**Results for films that contain lanthanum: surface energy, ionisation energy and minimum direct gap**

The table lists 8 films that contain lanthanum together with their surface energy, ionisation energy and minimum direct gap. All values were calculated with PBE in Quantum ESPRESSO.

| crystal | crystal structure | film | surface energy (J/m²) | ionisation energy (eV) | minimum direct gap (eV) |
|---|---|---|---|---|---|
| La2Se2S(11-20) | P-6m2 | 4.6 Å | 0.43 | 4.617 | 1.13 |
| LaSbTe(100) | P4/nmm | 4.4 Å | 0.45 | 4.876 | 0.29 |
| LaSbSe2O(100) | P4/nmm | 8.1 Å | 0.35 | 5.021 | 0.85 |
| LaAlO3(100) | I4/mcm | 5.4 Å | 1.03 | 5.649 | 3.64 |
| LaGaO3(11-20) | R-3c | 11.2 Å | 0.89 | 6.117 | 2.65 |
| LaNbSi2O8(100) | I-4m2 | 10.4 Å | 0.35 | 6.908 | 2.44 |
| LaTaSi2O8(100) | I-4m2 | 10.4 Å | 0.38 | 6.917 | 3.03 |
| LaVO4(100) | I4_1/amd | 7.5 Å | 0.40 | 6.969 | 3.33 |

Compare the columns for ionisation energy and minimum direct gap. Where the ionisation energy is higher, the minimum direct gap is mostly larger too. Not every pair fits. Compare LaNbSi2O8(100) (ionisation energy 6.908 eV, minimum direct gap 2.44 eV) with LaAlO3(100) (ionisation energy 5.649 eV, minimum direct gap 3.64 eV). The ionisation energy is higher for LaNbSi2O8(100), and yet the minimum direct gap is smaller.